### Maximum zone-centre phonon frequency without LO shift, minimum optical phonon frequency, Young's modulus and bulk modulus of crystals of space group Immm that contain silicon

We calculated the maximum zone-centre phonon frequency without LO shift, minimum optical phonon frequency, Young's modulus and bulk modulus of 9 crystals of space group Immm that contain silicon with PET-OMat-S, using UPET. The results are collected in the table.

```
crystal,"max. phonon at Γ, no LO shift (cm⁻¹)",min. optical phonon at Γ (cm⁻¹),Young's modulus (GPa),bulk modulus (GPa)
TaW3Si8,411.11,142.52,364.8,205.1
VW2Si6,443.18,135.23,361.5,198.7
TiW3Si8,404.30,142.10,345.7,195.4
Ta2MoSi6,378.33,136.66,326.1,183.6
TbIrSi2,416.75,84.94,178.7,138.9
Co4NiSi10,385.82,101.09,167.9,164.1
Co2Ni3Si10,392.67,88.84,131.9,148.0
Ni4IrSi10,404.72,70.34,113.2,158.2
Ni4PdSi10,393.94,73.36,90.7,144.0
```

Crystals with a higher minimum optical phonon frequency mostly had a higher Young's modulus as well, though not in every case. TiW3Si8 and VW2Si6 went against the tendency. The minimum optical phonon frequency was higher for TiW3Si8 (142.10 cm⁻¹) than for VW2Si6 (135.23 cm⁻¹), while the Young's modulus of TiW3Si8 (345.7 GPa) was lower than that of VW2Si6 (361.5 GPa). The 3 crystals that contain tungsten had a mean minimum optical phonon frequency of 139.95 cm⁻¹, the others one of 92.54 cm⁻¹.